The table lists the gap between filled and empty levels and outward shift of the neighbours of 11 point defects in crystals that contain selenium, all calculated with PBEsol in GPAW.

```json
[
  {"crystal": "Ga4TeSeS2", "crystal structure": "–", "defect": "Ga vacancy (next to 1 Ga, 2 S and 1 Te), sheet, cell of 31 atoms", "gap between filled and empty levels (eV)": 0.000, "mean outward shift of neighbours (Å)": -0.31},
  {"crystal": "Al2SeS", "crystal structure": "–", "defect": "Se vacancy, sheet, cell of 35 atoms", "gap between filled and empty levels (eV)": 1.361, "mean outward shift of neighbours (Å)": -0.28},
  {"crystal": "AlGaAg2Se4", "crystal structure": "I-4", "defect": "Al vacancy, cell of 31 atoms", "gap between filled and empty levels (eV)": 0.000, "mean outward shift of neighbours (Å)": -0.25},
  {"crystal": "As2Se3", "crystal structure": "–", "defect": "As vacancy, sheet, cell of 29 atoms", "gap between filled and empty levels (eV)": 0.290, "mean outward shift of neighbours (Å)": -0.23},
  {"crystal": "TlBiSe2", "crystal structure": "R-3m", "defect": "Bi-on-Tl antisite, +1.2% biaxial strain in the (0001) plane, cell of 28 atoms", "gap between filled and empty levels (eV)": 0.000, "mean outward shift of neighbours (Å)": -0.18},
  {"crystal": "BiSbTeSe2", "crystal structure": "–", "defect": "Te vacancy (next to 4 Bi and 2 Sb), sheet, cell of 19 atoms", "gap between filled and empty levels (eV)": 0.000, "mean outward shift of neighbours (Å)": -0.14},
  {"crystal": "Ge2Sb4Te5Se3", "crystal structure": "–", "defect": "Te vacancy (site 1 of 5), sheet, cell of 27 atoms", "gap between filled and empty levels (eV)": 0.262, "mean outward shift of neighbours (Å)": -0.06},
  {"crystal": "WMo2Se6", "crystal structure": "–", "defect": "Mo-on-Se antisite (next to 2 Mo and 1 W), sheet, cell of 27 atoms", "gap between filled and empty levels (eV)": 0.150, "mean outward shift of neighbours (Å)": -0.02},
  {"crystal": "Cd4TeSe3", "crystal structure": "P-43m", "defect": "Se vacancy, cell of 31 atoms", "gap between filled and empty levels (eV)": 1.038, "mean outward shift of neighbours (Å)": -0.01},
  {"crystal": "TiSe2", "crystal structure": "–", "defect": "Se-on-Ti antisite, sheet, cell of 36 atoms", "gap between filled and empty levels (eV)": 0.000, "mean outward shift of neighbours (Å)": 0.04},
  {"crystal": "HfSeS", "crystal structure": "–", "defect": "Hf vacancy (next to 4 S and 2 Se), sheet, cell of 26 atoms", "gap between filled and empty levels (eV)": 1.359, "mean outward shift of neighbours (Å)": 0.33}
]
```

No crystal in the table had an outward shift of the neighbours above that of the Hf vacancy in HfSeS, which was 0.33 Å, or below that of the Ga vacancy in Ga4TeSeS2, which was -0.31 Å. The outward shifts of the neighbours did not follow the gaps between filled and empty levels in any clear way.